Band gaps of 11 crystals that contain silicon, from PBEsol+D3(BJ) calculations in Quantum ESPRESSO. Before these calculations, all structures were relaxed with PBEsol. Mean atomic mass comes from the formula alone.

\begin{tabular}{lrrr}
\hline
crystal & structure & band gap (eV) & mean atomic mass (u) \\
\hline
SiO2 & C222\_1 & 5.620 & 20.0 \\
SiO2 & P6\_222 & 5.550 & 20.0 \\
Si2GeO6 & C222 & 4.613 & 25.0 \\
Mg3ZnSi2O8 & P-3m1 & 4.030 & 23.0 \\
Si3GeO8 & Pmmm & 3.936 & 23.7 \\
Si3GeO8 & Immm & 3.842 & 23.7 \\
SnSiO4 & P2\_1 & 3.129 & 35.1 \\
Ge2SiN4 & I-42d & 2.602 & 32.8 \\
MgSiSb2 & Pna2\_1 & 0.704 & 74.0 \\
Mg4SiGe2SnO12 & P1 & 0.663 & 29.1 \\
Mg2SiGeO6 & Cm & 0.549 & 24.5 \\
\hline
\end{tabular}

Of all entries, SiO2 (C222_1) has the largest band gap and Mg2SiGeO6 the smallest band gap, with 5.620 eV and 0.549 eV. On the whole, the larger the band gap, the lower the mean atomic mass. Against the trend, SnSiO4 has a larger band gap than Mg2SiGeO6, 3.129 eV against 0.549 eV, while its mean atomic mass of 35.1 u is higher than the 24.5 u of Mg2SiGeO6.